The following values of ionisation energy, energy above the bulk, band gap and electron affinity for 9 sheets that contain silicon are calculated, not measured. The calculations used PBE+D3(BJ) as implemented in VASP.

| crystal | form | ionisation energy (eV) | energy above the bulk (J/m²) | band gap (eV) | electron affinity (eV) |
|---|---|---|---|---|---|
| Si3As2O9 | 2 layers | 6.6 | 0.5 | 5.1 | 1.497 |
| SiS2 | single layer | 5.5 | 0.3 | 1.7 | 3.804 |
| SiGeP2 | 2 layers | 5.0 | 0.4 | 1.0 | 4.060 |
| Hg6Si2O7 | 2 layers | 5.8 | 1.0 | 1.7 | 4.094 |
| SiP2 | single layer | 5.4 | 0.4 | 1.3 | 4.097 |
| SiGe2P3 | 2 layers | 5.0 | 0.5 | 0.9 | 4.114 |
| CrSiTe3 | 2 layers | 4.9 | 0.4 | 0.4 | 4.490 |
| Cr2SiGeTe6 | 4 layers | 4.8 | 0.5 | 0.3 | 4.586 |
| V2MoSiO10 | single layer | 8.3 | 0.5 | 1.9 | 6.362 |

Of the crystals listed, Si3As2O9 has the largest band gap (5.1 eV) and Cr2SiGeTe6 the smallest (0.3 eV). On the whole, the ionisation energy tends to be higher where the band gap is larger.

Si3As2O9 does not follow this pattern: its band gap is larger than that of V2MoSiO10 (5.1 eV against 1.9 eV), yet its ionisation energy is lower (6.6 eV against 8.3 eV). Crystals that contain oxygen, of which there are 3, have a mean band gap of 2.9 eV. The rest average 0.9 eV.